## Computed surface energy and mean nearest-neighbour distance for films that contain calcium

Here we look at 14 films that contain calcium. For each one, the surface energy and mean nearest-neighbour distance were computed with PET-MAD-S 1.6, using UPET, and the results are collected in the table.

```
crystal          crystal structure    film  surface energy (J/m²)  mean nearest-neighbour distance (Å)
CaZnBiF(100)                P4/nmm   4.2 Å                  0.375                                2.411
CaAl2Si2(11-20)              P-3m1   8.3 Å                  1.041                                2.578
CaZnO2(11-20)                 R-3m   6.4 Å                  1.368                                2.084
SrCaBr4(11-20)                R-3m   7.8 Å                  0.295                                3.029
CaCuP(11-20)              P6_3/mmc   4.0 Å                  1.184                                2.404
CaSe(001)                rock salt   8.8 Å                  0.442                                2.934
Ca2PI(11-20)                  R-3m  12.9 Å                  0.784                                2.906
Rb2CaHfSe4(010)               C2/m   6.1 Å                  0.577                                2.817
CaAgSb(010)                   Pnma   4.6 Å                  0.832                                2.852
Ca2WN2(010)                   C2/m  10.3 Å                  0.953                                2.105
Ba2CaF6(11-20)               P-3m1   8.5 Å                  0.445                                2.422
Ca4AsPI2(010)                 C2/m  10.9 Å                  0.766                                2.920
CaGeN2(110)                  I-42d   7.7 Å                  1.404                                1.949
CaLi2(10-10)              P6_3/mmc   5.3 Å                  0.526                                3.169
```

- Start by finding the ends of the range. CaGeN2(110) has the highest surface energy in the table, 1.404 J/m², and SrCaBr4(11-20) has the lowest surface energy, 0.295 J/m².
- In this table, mean nearest-neighbour distance and surface energy tend to pull against each other, with a larger mean nearest-neighbour distance in most cases pairing with a lower surface energy.
- The trend breaks for Ca2PI(11-20) and CaZnBiF(100): Ca2PI(11-20) has a larger mean nearest-neighbour distance (2.906 Å, against 2.411 Å for CaZnBiF(100)), but the surface energy of Ca2PI(11-20) is higher, at 0.784 J/m² against 0.375 J/m².
- A close match in mean nearest-neighbour distance does not mean a close match in surface energy. With 2.411 Å and 2.404 Å, CaZnBiF(100) and CaCuP(11-20) are nearly equal in mean nearest-neighbour distance, yet their surface energy is 0.375 J/m² and 1.184 J/m².